Calculated data: density, band gap and volume per atom of 9 crystals of space group Amm2 that contain oxygen. Method: r2SCAN+rVV10. Program: unnamed code.

```
crystal      density (g/cm³)  band gap (eV)  volume per atom (Å³)
Li12Mn4SO11              2.9           0.39                 10.50
Ba2TaBiO6                7.6           0.81                 16.59
YBi3Se2O4                8.6           1.87                 18.05
PbTiO3                   8.1           2.25                 12.40
Ca2Ti2SO5                3.5           2.33                 13.83
NbSn2BiO6                6.5           2.63                 16.15
Ca2NbBiO6                3.8           3.27                 20.62
Ca2ZrGeO6                4.5           3.76                 12.67
ZrHf3O8                  9.5           4.97                 11.04
```

There is no clear link between density and band gap here.